Density of states near the Fermi level and distance to the site's neighbours across a set of point defects in crystals that contain germanium

For this exercise we calculated the density of states near the Fermi level and distance to the site's neighbours of 12 point defects in crystals that contain germanium with PBEsol, using GPAW 26.7.0, and collected the results in the table.

| crystal | crystal structure | defect | DOS within 0.4 eV of the Fermi level (states/eV per atom) | mean distance to neighbours (Å) |
|---|---|---|---|---|
| VGe3 | Pm-3n | 16.7% Si | 0.64 | 2.887 |
| Ti2Ga2GeSn | P4mm | Cd-doped, cell of 24 atoms | 0.63 | 2.812 |
| Zr5Ge3 | P6_3/mcm | 16.7% Sn | 0.53 | 2.992 |
| Si7Ge | R-3m | As-doped, cell of 32 atoms | 0.45 | 2.547 |
| MoGe2 | I4/mmm | Ti-doped, +1% biaxial strain in the (001) plane, cell of 27 atoms | 0.31 | 2.725 |
| Pt2SiGe | P2_1/m | 12.5% Zn | 0.30 | 2.712 |
| GePb | zinc blende | 12.5% Al | 0.21 | 2.528 |
| GeSn | Pmma | 12.5% In | 0.19 | 2.678 |
| Si6Ge5Sn | P3m1 | Co-doped, cell of 36 atoms | 0.17 | 2.252 |
| Si2Ge3Sn | P3m1 | Bi-doped, cell of 24 atoms | 0.16 | 2.722 |
| SiGe2Sn | R3m | Ga-doped, cell of 32 atoms | 0.12 | 2.480 |
| Ge | diamond | 3.12% B | 0.11 | 2.129 |

Compare the density of states near the Fermi level with the distance to the site's neighbours: where one is higher, the other is usually larger too. The tendency does not hold for As-doped Si7Ge and Bi-doped Si2Ge3Sn. The density of states near the Fermi level of As-doped Si7Ge is higher, 0.45 states/eV per atom against 0.16 states/eV per atom, but its distance to the site's neighbours, 2.547 Å, is smaller than that of Bi-doped Si2Ge3Sn, 2.722 Å. Of the crystals in the table, VGe3 with 16.7% Si has the highest density of states near the Fermi level, 0.64 states/eV per atom, and Ge with 3.12% B has the lowest, 0.11 states/eV per atom.